Table of minimum direct gap, surface energy, ionisation energy and mean nearest-neighbour distance for films with (001) faces

This table covers 8 films with (001) faces. For each crystal it gives the minimum direct gap, surface energy, ionisation energy and mean nearest-neighbour distance. The values come from calculations with AM05, run in SIESTA.

<table>
<tr><th>crystal</th><th>crystal structure</th><th>film</th><th>minimum direct gap (eV)</th><th>surface energy (J/m²)</th><th>ionisation energy (eV)</th><th>mean nearest-neighbour distance (Å)</th></tr>
<tr><td>ZrHfO4(001)</td><td>P2_1</td><td>10.5 Å</td><td>2.783</td><td>2.6</td><td>3.50</td><td>2.0205</td></tr>
<tr><td>Ta2ZnO6(001)</td><td>P4_2/mnm</td><td>4.6 Å</td><td>0.711</td><td>2.7</td><td>7.87</td><td>1.8467</td></tr>
<tr><td>PbF2(001)</td><td>Pnma</td><td>3.9 Å</td><td>4.623</td><td>0.2</td><td>6.58</td><td>2.3455</td></tr>
<tr><td>AgAsO2(001)</td><td>C2</td><td>6.3 Å</td><td>2.460</td><td>0.3</td><td>5.04</td><td>1.9216</td></tr>
<tr><td>MgS(001)</td><td>rock salt</td><td>7.8 Å</td><td>3.201</td><td>0.5</td><td>5.37</td><td>2.5586</td></tr>
<tr><td>NaBr(001)</td><td>rock salt</td><td>11.9 Å</td><td>4.470</td><td>0.1</td><td>6.19</td><td>2.9781</td></tr>
<tr><td>RbReO4(001)</td><td>I4_1/a</td><td>13.0 Å</td><td>4.196</td><td>0.1</td><td>7.31</td><td>1.9474</td></tr>
<tr><td>YNbO4(001)</td><td>P2/c</td><td>5.3 Å</td><td>4.032</td><td>0.9</td><td>6.98</td><td>1.9252</td></tr>
</table>

As a rule, a higher surface energy goes with a smaller minimum direct gap in this table. YNbO4(001) and AgAsO2(001) form an exception. YNbO4(001) has the higher surface energy of the two, with 0.9 J/m² against 0.3 J/m². Its minimum direct gap, however, is larger, with 4.032 eV against 2.460 eV. The largest minimum direct gap belongs to PbF2(001). The smallest minimum direct gap belongs to Ta2ZnO6(001). The 5 crystals that contain oxygen have a mean minimum direct gap of 2.836 eV. The remaining crystals have a mean of 4.098 eV.